## Crystals that contain cobalt compared by degree of spin polarisation near the Fermi level and maximum atomic spin moment

We use FLEUR to calculate, with PBE, the degree of spin polarisation near the Fermi level and maximum atomic spin moment of 10 crystals that contain cobalt. The table collects the results. PBEsol supplies the relaxed structures on which these calculations rest. The column of mean atomic mass needs no calculation. We read it off the formula.

\begin{tabular}{lrrrr}
\hline
crystal & structure & degree of spin polarisation (\%) & max. spin moment of an atom (μB) & mean atomic mass (u) \\
\hline
TaCo2 & cubic Laves & 22.1 & 0.25 & 100 \\
HfCoNiSi2 & I-4m2 & 6.5 & 0.41 & 70 \\
HfVCoSi2 & I-4m2 & 13.1 & 0.80 & 69 \\
AlCoCu & P3m1 & 52.7 & 1.09 & 50 \\
Co2Ru & CdI2 type & 23.7 & 1.42 & 73 \\
NbCo2 & CdI2 type & 51.7 & 1.50 & 70 \\
ZrCo2Pt2 & I4/mmm & 42.4 & 1.65 & 120 \\
Mn4Co4CN & P4/mmm & 42.4 & 2.12 & 48 \\
Fe2CoPd & P4/mmm & 66.2 & 2.76 & 69 \\
MnCoF4 & Cmmm & 100.0 & 4.32 & 32 \\
\hline
\end{tabular}

On the whole, the crystals with the larger maximum atomic spin moment also have the higher degree of spin polarisation near the Fermi level. The tendency fails for ZrCo2Pt2 against AlCoCu: the maximum atomic spin moment of ZrCo2Pt2 is larger (1.65 μB versus 1.09 μB), and still its degree of spin polarisation near the Fermi level is lower (42.4 % versus 52.7 %). The degree of spin polarisation near the Fermi level ranges from 6.5 % for HfCoNiSi2 to 100.0 % for MnCoF4.